The band gaps of crystals that contain oxygen

The table below lists the band gaps of 10 crystals that contain oxygen, as calculated with MGGAC in VASP 6.6.1. All structures had first been relaxed with r2SCAN, and the calculations were then done on them. The mean atomic mass is not a result of the calculations. It follows directly from the chemical formula.

\begin{tabular}{lrr}
\hline
crystal & band gap (eV) & mean atomic mass (u) \\
\hline
SrRu2O6 (P-31m) & 0.0 & 42.86 \\
CaCu2O3 (Pmmn) & 0.0 & 35.86 \\
HfNbPb2O6 (P4/mmm) & 0.0 & 78.18 \\
AlMoO4 (Cmmm) & 0.0 & 31.15 \\
GaMoO4 (Cmmm) & 0.0 & 38.28 \\
InMoO4 (Cmmm) & 0.9 & 45.79 \\
AlCuSO (P2/m) & 1.0 & 34.65 \\
ZrAl2PbO6 (R32) & 2.2 & 44.84 \\
KTaO3 (cubic perovskite) & 2.7 & 53.61 \\
KNbO3 (R3m) & 2.9 & 36.00 \\
\hline
\end{tabular}

Ordering the crystals by band gap does not bring any evident order to their mean atomic mass.